**Crystals that contain gallium compared by band gap and mean nearest-neighbour distance**

For 13 crystals that contain gallium we computed the band gap and mean nearest-neighbour distance at the PBE+D3(BJ) level in GPAW. The results are given in the following table. We list the mean atomic mass for reference. It is taken from the formula rather than computed.

| crystal | structure | band gap (eV) | mean atomic mass (u) | mean nearest-neighbour distance (Å) |
|---|---|---|---|---|
| GaBiTeSe2 | R3m | 0.000 | 112.85 | 2.7925 |
| GaAgSb2Se5 | P3m1 | 0.000 | 90.66 | 2.7402 |
| AlGaInSb3 | P3m1 | 0.000 | 96.13 | 2.6837 |
| GaInSe3 | R3m | 0.332 | 84.29 | 2.5192 |
| AlGaInAs3 | P3m1 | 0.223 | 72.72 | 2.4882 |
| Ga2Ag2Se3S | P3m1 | 0.000 | 78.02 | 2.4846 |
| GaCuTeSe | P-6m2 | 0.000 | 84.96 | 2.4680 |
| AlGa3Sb2P2 | Amm2 | 0.312 | 67.70 | 2.4664 |
| Ga6TeSe3S2 | P321 | 1.024 | 70.58 | 2.4415 |
| GaInP2 | P3m1 | 0.654 | 61.62 | 2.4213 |
| AlGa6InAs4P4 | P1 | 0.974 | 61.48 | 2.4083 |
| AlGaInP3 | P3m1 | 1.165 | 50.74 | 2.3943 |
| GaP | wurtzite | 1.363 | 50.35 | 2.3736 |

Crystals with a higher mean atomic mass tend to have a larger mean nearest-neighbour distance as well, though not in every case. For GaCuTeSe against AlGaInAs3 it works the other way: the higher mean atomic mass belongs to GaCuTeSe (84.96 u against 72.72 u), but the mean nearest-neighbour distance of GaCuTeSe is smaller (2.4680 Å against 2.4882 Å).